Computed distance to the site's neighbours, maximum gap near the Fermi level and change in volume per atom for a set of point defects in crystals that contain antimony

Below are 6 point defects in crystals that contain antimony with their distance to the site's neighbours, maximum gap near the Fermi level and change in volume per atom. All values were calculated with PBEsol using VASP.

| crystal | crystal structure | defect | mean distance to neighbours (Å) | max. gap near the Fermi level (eV) | change in volume (%) |
|---|---|---|---|---|---|
| Na3Sb | P6_3/mmc | Cd-doped, cell of 24 atoms | 3.207 | 0.245 | 0.3 |
| Al4Sb3As | Amm2 | Pb-doped, cell of 32 atoms | 2.889 | 0.277 | 1.8 |
| AlGaSbAs | R3m | Pb-doped, cell of 28 atoms | 2.845 | 0.352 | 2.8 |
| Al3InSb4 | P-43m | 12.5% Ge | 2.524 | 0.760 | -2.7 |
| InAlSb2 | R3m | Si-doped, cell of 28 atoms | 2.502 | 0.512 | -2.0 |
| Al2SbAs | R3m | P-doped, cell of 28 atoms | 2.388 | 0.723 | -2.7 |

Mean change in volume per atom: 0.6 % for the 3 crystals that contain arsenic, -1.5 % for the rest. As a rule, a larger maximum gap near the Fermi level goes with a smaller change in volume per atom, though not in every case. Pb-doped AlGaSbAs goes against this: its maximum gap near the Fermi level is larger than that of Cd-doped Na3Sb (0.352 eV against 0.245 eV), yet its change in volume per atom is larger (2.8 % against 0.3 %).